## Calculated density and mean nearest-neighbour distance of crystals of space group Pm

This table gives the density and mean nearest-neighbour distance for 13 crystals of space group Pm. The values come from calculations with MACE-MPA-0, done in MACE 0.3.16.

```
crystal         density (g/cm³)  mean nearest-neighbour distance (Å)
MgHg3Te4                    6.5                                2.856
Al2GaInSb3As                4.8                                2.624
In8As5P3                    5.1                                2.617
W4Si7Ge                    10.1                                2.603
Pd3PtGe4                   10.1                                2.517
Al5Ga2InSb2As6              4.4                                2.509
Ga6SbAsP4                   4.5                                2.411
Ni2PtRuSi2Ge2               9.0                                2.397
Ni3PtSi2Ge2                 8.7                                2.346
Ni7IrSi6Ge2                 7.4                                2.315
Hf2Ta3NbC6                 12.7                                2.249
Ga4AsPN2                    5.1                                2.101
MgSnO2                      4.3                                2.051
```

Knowing the density of a crystal here says little about its mean nearest-neighbour distance. At the top of the range in density stands Hf2Ta3NbC6, with 12.7 g/cm³. At the bottom stands MgSnO2, with 4.3 g/cm³. The mean density is 4.8 g/cm³ for the 5 crystals that contain arsenic. It is 8.6 g/cm³ for the remaining crystals.